This table collects calculated change in volume per atom, distance to the site's neighbours and substitution energy for 13 point defects in crystals that contain titanium. The calculations were carried out in UPET with PET-OMat-S.

```
crystal,crystal structure,defect,change in volume (%),mean distance to neighbours (Å),substitution energy (eV)
TiTaNb2C4,P2/m,"W-doped, cell of 32 atoms",-0.50,2.197,1.600
TiV3Al2C2,P3m1,"Ga-doped, cell of 32 atoms",-0.04,2.845,0.022
TiSi2,Fddd,"V-doped, cell of 36 atoms",-0.88,2.648,0.220
MgTiTa2O8,P2,"Ru-doped, cell of 24 atoms",-1.03,1.972,7.324
TiH2,fluorite,"Pb-doped, cell of 24 atoms",7.97,2.444,4.221
La2TiBiO6,R3,"Sn-doped, cell of 40 atoms",1.20,2.064,4.495
Ti3V2Si3,P6_3/mcm,"W-doped, cell of 32 atoms",0.68,2.585,0.562
NaTiCu3Se4,P-43m,"K-doped, cell of 36 atoms",2.36,2.897,0.326
TiSb2,I4/mcm,"Zr-doped, cell of 24 atoms",1.43,2.995,-0.277
Ti3TaSi8,C222,"Mn-doped, cell of 24 atoms",-2.20,2.620,1.020
TiB2,P6/mmm,"W-doped, cell of 24 atoms",-0.08,2.387,2.050
TiS,WC type,"Hf-doped, cell of 36 atoms",0.91,2.528,0.089
HfTiSi3Ge,Cm,"Mo-doped, cell of 24 atoms",-0.27,2.711,1.276
```

Zr-doped TiSb2 comes out with the largest distance to the site's neighbours in the table, 2.995 Å, whilst Ru-doped MgTiTa2O8 has the smallest distance to the site's neighbours, 1.972 Å. Crystals whose substitution energy is higher mostly turn out to have a smaller distance to the site's neighbours. Mo-doped HfTiSi3Ge and Hf-doped TiS are a case where the tendency fails, since Mo-doped HfTiSi3Ge has the higher substitution energy (1.276 eV compared with 0.089 eV) but a distance to the site's neighbours that is larger (2.711 Å compared with 2.528 Å). Likewise, Pb-doped TiH2 has a higher substitution energy than W-doped TiTaNb2C4 (4.221 eV and 1.600 eV respectively), but the distance to the site's neighbours of Pb-doped TiH2 is larger, with 2.444 Å against 2.197 Å. For the 3 crystals that contain tantalum, the average distance to the site's neighbours comes to 2.263 Å, against 2.610 Å for the remaining crystals.

The defect energies are for neutral defects, with atoms exchanged with the pure elements.